The elastic constant C33 and elastic constant C44 given here for 10 crystals of three elements come from PBE+D3 calculations in SIESTA.

```
crystal	C33 (GPa)	C44 (GPa)
GaInSe2 (R3m)	36	9.93
Ga2CdTe4 (I-4)	43	23.02
LiInTe2 (I-42d)	46	18.56
LiGaTe2 (I-42d)	48	22.59
CsKF2 (P4/mmm)	54	8.15
Ga2CdS4 (I-4)	56	33.54
Ba3Se2S (P-6m2)	82	26.16
ZnSnAs2 (I-42d)	91	43.05
Ca3Se2S (P-6m2)	117	30.80
Zn3CdO4 (P3m1)	197	24.97
```

The elastic constant C33 is highest for Zn3CdO4 and lowest for GaInSe2, at 197 GPa and 36 GPa. A higher elastic constant C33 tends to go with a higher elastic constant C44.

CsKF2 is an exception: its elastic constant C33 is higher than that of Ga2CdTe4 (54 GPa against 43 GPa), yet its elastic constant C44 is lower (8.15 GPa against 23.02 GPa). Averaged over the 4 crystals that contain gallium, the elastic constant C33 is 46 GPa. Over the others it is 98 GPa.